### Minimum direct gap, mean nearest-neighbour distance, minimum optical phonon frequency and maximum zone-centre phonon frequency without LO shift across a set of crystals that contain aluminium

The table below lists the minimum direct gap, mean nearest-neighbour distance, minimum optical phonon frequency and maximum zone-centre phonon frequency without LO shift of 6 crystals that contain aluminium, which I calculated with PBEsol in VASP 6.6.1.

```
crystal             minimum direct gap (eV)  mean nearest-neighbour distance (Å)  min. optical phonon at Γ (cm⁻¹)  max. phonon at Γ, no LO shift (cm⁻¹)
Al2InSbAs2 (I-4m2)                      0.6                               2.5434                             57.6                                   351
Al4SbAs2P (I-4)                         1.0                               2.4461                             87.4                                   390
Al2GaInN4 (P-42m)                       1.9                               1.9446                            152.9                                   667
BeAl2C2 (P-3m1)                         2.9                               2.0219                           -169.7                                   705
Al2GaN3 (P6_3mc)                        3.2                               1.9046                             87.9                                   838
KAlSiO4 (P6_3)                          4.6                               1.8318                             56.8                                  1100
```

The maximum zone-centre phonon frequency without LO shift and the mean nearest-neighbour distance tended to move in opposite directions: where the maximum zone-centre phonon frequency without LO shift was higher, the mean nearest-neighbour distance was mostly smaller. One exception was BeAl2C2: its maximum zone-centre phonon frequency without LO shift was higher than that of Al2GaInN4 (705 cm⁻¹ against 667 cm⁻¹), yet its mean nearest-neighbour distance was larger (2.0219 Å against 1.9446 Å). Al2InSbAs2 had the largest mean nearest-neighbour distance in the table (2.5434 Å), and KAlSiO4 had the smallest mean nearest-neighbour distance (1.8318 Å).

We read each negative value in the phonon frequencies as an imaginary frequency. Its presence meant the structure was unstable in the form we had.